We ran PBE calculations in PySCF 2.15.1 on 8 crystals of three elements, and the table shows the resulting Fermi velocity and density of states near the Fermi level. Structure relaxation was done separately with PBE+D3(BJ) before the calculations shown here. Unlike the other columns, the mean atomic mass comes straight from the formula rather than from the calculations.

```
crystal,mean Fermi velocity (×10⁵ m/s),DOS within 0.2 eV of the Fermi level (states/eV per atom),mean atomic mass (u)
NbTeS (R3m),2.10,1.0,84
RhAsI (P3m1),5.26,0.5,102
ZnGeN2 (P-6m2),3.43,0.4,42
ZnSiN2 (P-6m2),5.27,0.3,30
ZnSnN2 (P-6m2),2.96,0.3,53
ZrTeSe (P3m1),4.22,0.2,99
TiSeS (P3m1),3.69,0.2,53
MoPBr (R3m),3.09,0.2,69
```

We could not find any clear connection between the density of states near the Fermi level and the Fermi velocity in these crystals.